## Band gaps of crystals of four elements

For 10 crystals of four elements, band gaps were calculated with LDA using GPAW. The results are tabulated below. Before the calculations, each structure was relaxed with PBE. Mean atomic masses follow from the chemical formulas and are not results of the calculations.

| crystal | structure | band gap (eV) | mean atomic mass (u) |
|---|---|---|---|
| SrCaZr2O6 | Amm2 | 3.43 | 41 |
| Li2TaPO6 | R-3 | 3.29 | 32 |
| Na3SrYSe4 | P-43m | 2.13 | 62 |
| Al2Ga2P3N | Cm | 0.93 | 38 |
| TaPb2SbS6 | C2/m | 0.27 | 91 |
| CuAgAs2S2 | Pmn2_1 | 0.00 | 64 |
| ZrNbPb2O6 | P4/mmm | 0.00 | 69 |
| Cd3Si3B2C2 | P-6m2 | 0.00 | 47 |
| GaIn3Sb2As2 | P-4m2 | 0.00 | 101 |
| Ga3In3Sb5As | Cm | 0.00 | 103 |

Separating the 3 crystals that contain oxygen gives a mean band gap of 2.24 eV for them and 0.48 eV for the rest. A larger band gap generally goes with a lower mean atomic mass in this set. An exception: the band gap of TaPb2SbS6 is larger than that of Cd3Si3B2C2 (0.27 eV against 0.00 eV), whereas its mean atomic mass is higher (91 u against 47 u).

Some of these crystals exist only on paper, and calculations of this kind cannot show which of them can be made.